Each row of the table is one of 9 films that contain oxygen. The columns give the mean nearest-neighbour distance, band gap, density of states near the Fermi level and work function. All entries were obtained with WC in SIESTA 5.4.2.

| crystal | crystal structure | film | mean nearest-neighbour distance (Å) | band gap (eV) | DOS within 0.2 eV of the Fermi level (states/eV per atom) | work function (eV) |
|---|---|---|---|---|---|---|
| CuO(101) | P4_2/mmc | 7.7 Å | 1.8670 | 0.000 | 0.670 | 5.63 |
| HfWO4(010) | Pmmm | 10.3 Å | 1.9818 | 0.000 | 0.663 | 3.25 |
| Ti2O3(0001) | R-3c | 4.6 Å | 1.8718 | 0.000 | 0.625 | 3.15 |
| TiWO4(100) | I-4m2 | 3.9 Å | 1.8572 | 0.000 | 0.507 | 3.90 |
| Mg3Cu2O5(001) | – | 10 Å, Cu at the surface | 2.1092 | 0.000 | 0.488 | 5.53 |
| VO2(001) | P4_2/mnm | 7.0 Å | 1.8238 | 0.000 | 0.440 | 4.53 |
| Mg3ZnCu2O6(100) | – | 13 Å, Cu at the surface | 2.1089 | 0.000 | 0.395 | 5.44 |
| MoO2(001) | P4_2/mnm | 5.4 Å | 1.9015 | 0.000 | 0.304 | 4.13 |
| WO2(100) | rutile | 12.5 Å | 1.9393 | 0.000 | 0.283 | 5.76 |

The density of states near the Fermi level and the mean nearest-neighbour distance show no clear relation in this table.